The table below lists the Debye temperature, shear modulus, formation energy and bulk modulus of 11 crystals of space group Im-3m, all calculated with PET-MAD-S 1.6 in UPET.

| crystal | elastic Debye temperature (K) | shear modulus (GPa) | formation energy (eV/atom) | bulk modulus (GPa) |
|---|---|---|---|---|
| La4Mg3Zn | 191.39 | 15 | -0.15 | 34.3 |
| Al4RhRu3 | 527.53 | 115 | -0.86 | 200.1 |
| Nb3W5 | 304.43 | 81 | -0.03 | 184.8 |
| Sc4CuAu3 | 262.32 | 40 | -0.71 | 98.9 |
| Ta3W5 | 276.38 | 82 | -0.08 | 197.0 |
| Cs3RbCl4 | 183.88 | 12 | -2.25 | 17.2 |
| V3W5 | 338.99 | 94 | -0.12 | 213.6 |
| La4MgZn3 | 172.19 | 14 | -0.24 | 39.0 |
| Cs3RbAu4 | 104.13 | 8 | -0.32 | 12.5 |
| TiV3Rh12 | 487.73 | 136 | -0.49 | 232.9 |
| Sc4Cu3Au | 316.55 | 41 | -0.43 | 86.2 |

The formation energy spans a range from -2.25 eV/atom for Cs3RbCl4 up to -0.03 eV/atom for Nb3W5. If one sorts the table by bulk modulus, the formation energy shows no clear pattern along the list. The series V3W5 -0.12 eV/atom, Nb3W5 -0.03 eV/atom, Ta3W5 -0.08 eV/atom differs in one element only, which descends through one group of the periodic table. Along it the formation energy does not move steadily up or down. It is useful to split the table. The 3 crystals that contain tungsten average -0.08 eV/atom in formation energy, while the others average -0.68 eV/atom.